### Notes on mean nearest-neighbour distance and elastic constant C33 in crystals that contain silver

Table of mean nearest-neighbour distance and elastic constant C33, calculated with r2SCAN in the unnamed plane-wave code, covering 7 crystals that contain silver.

```
crystal,structure,mean nearest-neighbour distance (Å),C33 (GPa)
Ca2AlAgTe4,I-42m,2.769,48
GaAgO2,R-3m,2.020,449
AgPt,P4/mmm,2.766,208
AlNi2AgTe4,I-42m,2.533,68
InAgSe2,P-4m2,2.625,66
Cu2AgIr,P4/mmm,2.603,272
Cu2AgRh,P3m1,2.576,257
```

Most crystals with a larger mean nearest-neighbour distance have a lower elastic constant C33, but the trend is not strict. The trend fails for Cu2AgIr and AlNi2AgTe4. Although the mean nearest-neighbour distance of Cu2AgIr is larger (2.603 Å, against 2.533 Å), its elastic constant C33 is higher, at 272 GPa against 68 GPa. Of all entries, GaAgO2 shows the highest elastic constant C33 (449 GPa) and Ca2AlAgTe4 the lowest (48 GPa). Matching mean nearest-neighbour distance does not mean matching elastic constant C33 here. InAgSe2 (2.625 Å) has an elastic constant C33 of 66 GPa, Cu2AgIr (2.603 Å) one of 272 GPa.